# Films that contain carbon: mean nearest-neighbour distance and surface energy

So we have 9 films that contain carbon. For each, the table shows the mean nearest-neighbour distance and surface energy, calculated with SevenNet-0. The code was SevenNet.

| crystal | crystal structure | film | mean nearest-neighbour distance (Å) | surface energy (J/m²) |
|---|---|---|---|---|
| Zr2CN(100) | P4/nmm | 9.8 Å | 2.2427 | 2.49 |
| TaC(110) | rock salt | 15.7 Å | 2.1941 | 2.74 |
| Zr3NbC4(11-20) | R-3m | 6.6 Å | 2.1878 | 2.92 |
| MoC(10-10) | NiAs type | 10.1 Å | 2.1531 | 2.16 |
| HfTaCN(11-20) | R3m | 7.9 Å | 2.1353 | 2.16 |
| Ti2Nb3CN4(010) | Immm | 6.5 Å | 2.1130 | 1.04 |
| Nb2CN(11-20) | R-3m | 6.3 Å | 2.0922 | 2.05 |
| TiNbCN(11-20) | R3m | 9.2 Å | 2.0773 | 2.39 |
| SrCO3(010) | Pnma | 10.3 Å | 1.5325 | 0.80 |

Which crystal has the largest mean nearest-neighbour distance? That's Zr2CN(100), at 2.2427 Å. The smallest belongs to SrCO3(010), at 1.5325 Å. Put the mean nearest-neighbour distance next to the surface energy. Mostly, when one goes up, so does the other.

The trend isn't perfect. Compare Zr2CN(100) with Zr3NbC4(11-20). Mean nearest-neighbour distance: 2.2427 Å and 2.1878 Å. Surface energy: 2.49 J/m² and 2.92 J/m². So Zr2CN(100) has the larger mean nearest-neighbour distance, but its surface energy is lower. HfTaCN(11-20) and Ti2Nb3CN4(010) have nearly equal mean nearest-neighbour distances, 2.1353 Å and 2.1130 Å. Their surface energies differ clearly, 2.16 J/m² and 1.04 J/m².